### Data set of density of states near the Fermi level and Fermi velocity for crystals that contain antimony

Here you will find calculated values of the density of states near the Fermi level and Fermi velocity for 12 crystals that contain antimony. The calculations were done with PBEsol in VASP. The geometries were not relaxed with the method used for the values here, but with PBE. Please keep in mind that the mean atomic mass follows from the formula alone and did not come out of the calculations.

| crystal | mean atomic mass (u) | DOS within 0.2 eV of the Fermi level (states/eV per atom) | mean Fermi velocity (×10⁵ m/s) |
|---|---|---|---|
| AlInSbN (P3m1) | 69.4 | 0.228 | 4.372 |
| Mn2SbAs (P-6m2) | 76.6 | 0.592 | 3.733 |
| MnNiSb (half-Heusler) | 78.5 | 0.250 | 7.967 |
| ScSb (rock salt) | 83.4 | 0.185 | 6.742 |
| Ga2SbAs (P-4m2) | 84.0 | 0.401 | 10.215 |
| GaAlSb2 (Cm) | 85.1 | 0.399 | 9.495 |
| CuSbSe2 (R3m) | 85.8 | 0.460 | 3.734 |
| InCu2Sb (P-6m2) | 90.9 | 0.319 | 9.761 |
| In2SbP (R-3m) | 95.6 | 0.489 | 7.953 |
| Mn2BiSb (P-6m2) | 110.2 | 0.545 | 5.045 |
| Hg2SbCl (R3m) | 139.6 | 0.191 | 3.468 |
| CdSnBiSb (R3m) | 140.5 | 0.200 | 4.699 |

Knowing the density of states near the Fermi level of a crystal in this set does not tell you much about its mean atomic mass. The highest density of states near the Fermi level in the table belongs to Mn2SbAs, at 0.592 states/eV per atom. The lowest belongs to ScSb, at 0.185 states/eV per atom.